Calculation of Young's modulus and volume per atom for crystals of four elements

The Young's modulus and volume per atom of 19 crystals of four elements were obtained from MACE-MPA-0 calculations performed with MACE 0.3.16 and are collected in the table.

```
crystal       structure  Young's modulus (GPa)  volume per atom (Å³)
CrMoCN               Cm                 239.67                  9.38
ZnFe2Co4Si       P4/mmm                 231.37                 11.41
Sr2AlBiO6        P4/mmm                 206.29                 13.48
B3SbAsP            P3m1                 166.51                 14.66
YNbNi2Sn2           R3m                 154.43                 19.78
Zn6Al3GaO12          Cm                 143.58                 11.09
Mn2CdReGe2         Cccm                 139.90                 17.37
ZrSi5Ge2C4           R3                 134.31                 14.05
GaIn3Cd2O8         R-3m                 124.55                 13.79
Cr2GaAuO4          C2/m                 106.56                 12.74
Ni3Pd2Pt3Si4         Pm                 106.44                 13.44
Mg3Zn2HgO6           C2                  96.19                 13.10
Sc2ZnSiO6         P-6m2                  90.75                 11.46
La2SiGeO7            Cm                  85.05                 15.56
Ga5Sb2As2P           Cm                  76.99                 25.30
Al4In3As6P           Cm                  74.38                 25.38
AlGa4In3Sb8        P3m1                  58.17                 32.07
MgZnCd2S4        P222_1                  52.53                 23.79
CsMg4As2P        P4/mmm                  34.25                 26.91
```

The extremes of the volume per atom are given by AlGa4In3Sb8 with 32.07 Å³ at the upper end and by CrMoCN with 9.38 Å³ at the lower end. Where the Young's modulus is higher, the volume per atom is mostly smaller. Not every pair fits. For YNbNi2Sn2 the Young's modulus is 154.43 GPa and the volume per atom is 19.78 Å³. For Sc2ZnSiO6 they are 90.75 GPa and 11.46 Å³. The volume per atom of YNbNi2Sn2 is larger, although its Young's modulus is higher. For the 3 entries that contain antimony, the volume per atom averages 24.01 Å³. The remaining entries average 15.80 Å³.